The table below lists maximum atomic spin moment and density of states near the Fermi level for 21 point defects in crystals that contain platinum, all calculated at the PBE level with the unnamed code.

<table>
<tr><th>crystal</th><th>crystal structure</th><th>defect</th><th>max. spin moment of an atom (μB)</th><th>DOS within 0.4 eV of the Fermi level (states/eV per atom)</th></tr>
<tr><td>CoNiPt</td><td>P3m1</td><td>Co-on-Ni antisite, cell of 27 atoms</td><td>1.94</td><td>1.17</td></tr>
<tr><td>Co2Ni3PtSi6</td><td>Pm</td><td>Co-on-Si antisite (site 2 of 6), cell of 24 atoms</td><td>0.61</td><td>0.52</td></tr>
<tr><td>Mn3Co3Pt2</td><td>P4mm</td><td>12.5% Au</td><td>3.52</td><td>1.06</td></tr>
<tr><td>FePt3</td><td>P4/mmm</td><td>Au-doped, cell of 32 atoms</td><td>3.35</td><td>0.95</td></tr>
<tr><td>Fe6Co6NiPt</td><td>P4mm</td><td>16.7% Ru</td><td>2.80</td><td>0.95</td></tr>
<tr><td>Al3Cu2PtIr2</td><td>Cmm2</td><td>Mn-doped, cell of 32 atoms</td><td>3.31</td><td>0.41</td></tr>
<tr><td>PtRu2</td><td>Immm</td><td>Mn-doped, cell of 27 atoms</td><td>2.75</td><td>0.96</td></tr>
<tr><td>FeNiPt</td><td>Cm</td><td>C interstitial, cell of 37 atoms</td><td>2.94</td><td>0.95</td></tr>
<tr><td>PtRu11</td><td>Pmm2</td><td>4.55% Fe</td><td>2.16</td><td>0.95</td></tr>
<tr><td>FePt</td><td>R-3m</td><td>Fe vacancy, cell of 31 atoms</td><td>2.98</td><td>0.96</td></tr>
<tr><td>Fe3Co5Pt2</td><td>P4/mmm</td><td>Ga-doped, cell of 40 atoms</td><td>2.74</td><td>0.87</td></tr>
<tr><td>Fe2Co2Ni3Pt</td><td>P4mm</td><td>Au-doped, cell of 32 atoms</td><td>2.98</td><td>0.84</td></tr>
<tr><td>FeHgPt2</td><td>P4/mmm</td><td>Pt vacancy, cell of 31 atoms</td><td>3.15</td><td>0.64</td></tr>
<tr><td>MnFe2Ni7Pt2</td><td>Pmm2</td><td>12.5% Cu</td><td>3.47</td><td>0.84</td></tr>
<tr><td>MnFeNi5Pt</td><td>Pmm2</td><td>Cu-doped, cell of 32 atoms</td><td>3.37</td><td>0.78</td></tr>
<tr><td>Fe2Ni2PdPt3</td><td>Cmmm</td><td>25% Co</td><td>3.20</td><td>1.04</td></tr>
<tr><td>NiPt3</td><td>Cu3Au type</td><td>Ni-on-Pt antisite, cell of 32 atoms</td><td>0.89</td><td>1.49</td></tr>
<tr><td>MnPt3</td><td>Cu3Au type</td><td>Cu-doped, cell of 32 atoms</td><td>3.78</td><td>0.86</td></tr>
<tr><td>TiAl2CoPt2</td><td>Amm2</td><td>Nb-doped, cell of 36 atoms</td><td>0.53</td><td>0.68</td></tr>
<tr><td>Ni2PdPt</td><td>Pmmm</td><td>Pt vacancy, cell of 31 atoms</td><td>0.85</td><td>1.48</td></tr>
<tr><td>MnFe2Pt</td><td>Pmm2</td><td>12.5% Pb</td><td>3.27</td><td>0.96</td></tr>
</table>

The highest density of states near the Fermi level in the table belongs to the Ni-on-Pt antisite in NiPt3, at 1.49 states/eV per atom, and the lowest to Mn-doped Al3Cu2PtIr2, at 0.41 states/eV per atom. In this table, maximum atomic spin moment and density of states near the Fermi level show no clear relation to each other. With almost equal maximum atomic spin moments, 3.35 μB for Au-doped FePt3 and 3.31 μB for Mn-doped Al3Cu2PtIr2, the two still differ in density of states near the Fermi level: 0.95 states/eV per atom against 0.41 states/eV per atom.